## Calculated band gap and volume per atom of crystals of space group P2 that contain oxygen

The table below lists 10 crystals of space group P2 that contain oxygen with their band gap and volume per atom, all calculated with r2SCAN in VASP 6.6.1.

\begin{tabular}{lrr}
\hline
crystal & band gap (eV) & volume per atom (Å³) \\
\hline
TaNbAl2O8 & 3.77 & 10.04 \\
ZrHf2TiO8 & 3.47 & 13.36 \\
Hf3SnO8 & 4.39 & 12.07 \\
GeSnO4 & 2.65 & 16.19 \\
Hf2N2O & 2.46 & 12.38 \\
LaYNb2O8 & 3.84 & 13.00 \\
HfNbSi2O8 & 0.00 & 10.77 \\
TaNbIn2O8 & 3.90 & 12.14 \\
TaNbGa2O8 & 3.72 & 10.65 \\
TiSiGeO6 & 4.74 & 16.63 \\
\hline
\end{tabular}

For this set of crystals, knowing the volume per atom tells us little about the band gap. Looking at the volume per atom, TiSiGeO6 comes out on top with 16.63 Å³, and TaNbAl2O8 comes last with 10.04 Å³.